Results for crystals of space group P4/mmm that contain chlorine: effective hole mass and elastic constant C12

Each of the 7 crystals of space group P4/mmm that contain chlorine in the table was calculated with PBE in VASP, and the table gives the resulting effective hole mass and elastic constant C12.

| crystal | hole mass (mₑ) | C12 (GPa) |
|---|---|---|
| CsSnBr2Cl | 0.081 | 7 |
| Ca6BiPCl6 | 0.381 | 12 |
| Ca6SbPCl6 | 0.403 | 12 |
| Ca6AsPCl6 | 0.436 | 14 |
| LiAgBrCl | 0.573 | 25 |
| NaAgCl2 | 0.737 | 28 |
| K2BrCl | 1.528 | 4 |

The elastic constant C12 ranges from 4 GPa for K2BrCl to 28 GPa for NaAgCl2. Within this set, there is no evident tendency linking elastic constant C12 with effective hole mass.